Using LAK as implemented in VASP 6.6.1, the band gap and mean nearest-neighbour distance of 10 crystals that contain aluminium were calculated. The results are shown below. The mean atomic mass is taken from the formula of each crystal, not from the calculations.

\begin{tabular}{lrrr}
\hline
crystal & band gap (eV) & mean nearest-neighbour distance (Å) & mean atomic mass (u) \\
\hline
AlIr (CsCl type) & 0.0 & 2.600 & 109.6 \\
AlSbAs2 (P-4m2) & 0.0 & 2.591 & 74.6 \\
AlSn3N (Pm-3m) & 0.0 & 2.588 & 79.4 \\
AlInSbP (Pmm2) & 0.7 & 2.560 & 73.6 \\
AlAuS2 (P-3m1) & 0.9 & 2.553 & 72.0 \\
Al2SbP (R3m) & 1.0 & 2.470 & 51.7 \\
La2YAlO6 (Fm-3m) & 3.4 & 2.107 & 49.0 \\
LaYAl2O6 (R32) & 5.2 & 2.002 & 37.8 \\
AlGaInN3 (Imm2) & 1.8 & 1.981 & 42.3 \\
AlSbN2 (Pmc2\_1) & 1.5 & 1.914 & 44.2 \\
\hline
\end{tabular}

Crystals with a higher mean atomic mass mostly also have a larger mean nearest-neighbour distance. Not every pair follows the pattern. For AlSbN2 and LaYAl2O6, the mean atomic masses are 44.2 u and 37.8 u, so AlSbN2 has the higher mean atomic mass, yet the mean nearest-neighbour distances are 1.914 Å and 2.002 Å, and the mean nearest-neighbour distance of AlSbN2 is the smaller one. The mean nearest-neighbour distance ranges from 1.914 Å for AlSbN2 to 2.600 Å for AlIr.